Table of change in volume per atom, distance to the site's neighbours and density of states near the Fermi level for arsenic-doped crystals

Using r2SCAN as implemented in VASP, the change in volume per atom, distance to the site's neighbours and density of states near the Fermi level were computed for 9 arsenic-doped crystals. The table summarizes these values.

| crystal | crystal structure | defect | change in volume (%) | mean distance to neighbours (Å) | DOS within 0.4 eV of the Fermi level (states/eV per atom) |
|---|---|---|---|---|---|
| Pd | fcc | As-doped, cell of 27 atoms | 0.1 | 2.751 | 1.506 |
| V3Ge | Pm-3n | As-doped, cell of 32 atoms | −0.2 | 2.642 | 1.153 |
| CaPd2Si2 | I4/mmm | As-doped, cell of 25 atoms | 0.9 | 2.563 | 0.472 |
| Si7Ge | R-3m | As-doped, cell of 32 atoms | 0.6 | 2.542 | 0.416 |
| AlGa2Sb2P | P3m1 | As-doped, cell of 24 atoms | −2.1 | 2.478 | 0.041 |
| SrCuP | P6_3/mmc | As-doped, cell of 24 atoms | 1.0 | 2.459 | 0.117 |
| LaRu2Si2 | I4/mmm | As-doped, cell of 25 atoms | 0.4 | 2.433 | 0.425 |
| Si4GeC3 | Amm2 | As-doped, cell of 32 atoms | −1.5 | 2.264 | 0.097 |
| Si3C | C2/m | As-doped, cell of 32 atoms | 4.4 | 2.042 | 0.136 |

As a rule, though not without exceptions, the crystals whose density of states near the Fermi level is higher are also those whose distance to the site's neighbours is larger. The comparison of As-doped Si3C with As-doped AlGa2Sb2P runs against this pattern. Although As-doped Si3C has a higher density of states near the Fermi level (0.136 states/eV per atom versus 0.041 states/eV per atom), its distance to the site's neighbours of 2.042 Å is smaller than that of As-doped AlGa2Sb2P (2.478 Å). In this set, As-doped Pd stands at the top in distance to the site's neighbours, with 2.751 Å, and As-doped Si3C at the bottom, with 2.042 Å. If the table is divided into the 5 crystals that contain silicon and the others, the mean distance to the site's neighbours of the two groups is 2.369 Å and 2.583 Å respectively.